This report covers 20 crystals that contain selenium. For each of them I calculated the maximum zone-centre phonon frequency without LO shift and minimum direct gap with PBE+D4 in CP2K 2026.2, and the table gives the values.

\begin{tabular}{lrrr}
\hline
crystal & structure & max. phonon at Γ, no LO shift (cm⁻¹) & minimum direct gap (eV) \\
\hline
GaInTeSe & R3m & 258.9 & 0.3 \\
Li2CdSiSe4 & I-4 & 407.6 & 2.4 \\
La2Se2S & P-6m2 & 325.8 & 1.4 \\
As2Te2Se & R3m & 211.0 & 0.2 \\
GaInSe2 & P6\_3mc & 250.3 & 0.4 \\
GaInSe2 & P-6m2 & 280.0 & 0.3 \\
In4TeSe2S & P3m1 & 248.0 & 0.2 \\
GaSe & P-6m2 & 334.9 & 0.8 \\
InSe & P6\_3/mmc & 226.4 & 0.3 \\
ZnIn2Se4 & I-4 & 237.1 & 0.9 \\
ZnCdSeS & P3m1 & 293.8 & 1.2 \\
Zn3CdSe4 & Amm2 & 238.6 & 1.0 \\
AlAgSe2 & I-42d & 360.1 & 1.2 \\
In2SeS & P-3m1 & 278.1 & 0.5 \\
Al2SeS & P-6m2 & 488.1 & 2.3 \\
Zn3HgSe2S2 & P3m1 & 325.0 & 0.7 \\
GaInSe2 & R3m & 268.1 & 0.3 \\
InSe & R3m & 224.3 & 0.3 \\
As2Te2Se & R-3m & 221.3 & 0.3 \\
In2SeS & P-6m2 & 275.9 & 0.4 \\
\hline
\end{tabular}

Among the crystals that contain cadmium, 3 in all, the minimum direct gap averages 1.5 eV, against 0.6 eV for the others. I see a general tendency for a larger minimum direct gap to go with a higher maximum zone-centre phonon frequency without LO shift. I note an exception in ZnIn2Se4 compared with GaInSe2 (P-6m2): its minimum direct gap is larger (0.9 eV versus 0.3 eV), while its maximum zone-centre phonon frequency without LO shift is lower (237.1 cm⁻¹ versus 280.0 cm⁻¹).